This table gives the densities of states near the Fermi level of 15 crystals that contain silicon as calculated with HSE06 in VASP 6.6.1. The geometries come from a prior relaxation with r2SCAN, a method other than the one used for the properties. The column of mean atomic mass comes from the formula, not from the calculations.

| crystal | mean atomic mass (u) | DOS within 0.2 eV of the Fermi level (states/eV per atom) |
|---|---|---|
| Ni2Si (antifluorite) | 48.49 | 0.51 |
| Ti2VSiC4 (P3m1) | 27.85 | 0.24 |
| Cr3Si (Pm-3n) | 46.02 | 0.41 |
| CaSi2 (rutile) | 32.08 | 0.18 |
| NiPd2RuSi4 (Pm) | 60.62 | 0.14 |
| TiSi2 (Fddd) | 34.68 | 0.27 |
| TiSi (Cmcm) | 37.98 | 0.22 |
| NbSi (Cmcm) | 60.50 | 0.41 |
| TiPtSiGe (Pmn2_1) | 85.92 | 0.32 |
| Si3Ge3SnC (P3m1) | 54.11 | 0.02 |
| TaWSi2C4 (P3m1) | 58.63 | 0.22 |
| Co3PtSi4 (R3) | 60.53 | 0.31 |
| NbSi2 (I4/mmm) | 49.69 | 0.24 |
| TiNiSi (P-62m) | 44.88 | 0.34 |
| Zn2SiSnBi4 (I-4) | 139.18 | 0.02 |

Between the density of states near the Fermi level and the mean atomic mass, no consistent trend can be seen here. The 3 crystals that contain carbon have a mean density of states near the Fermi level of 0.16 states/eV per atom, the others one of 0.28 states/eV per atom.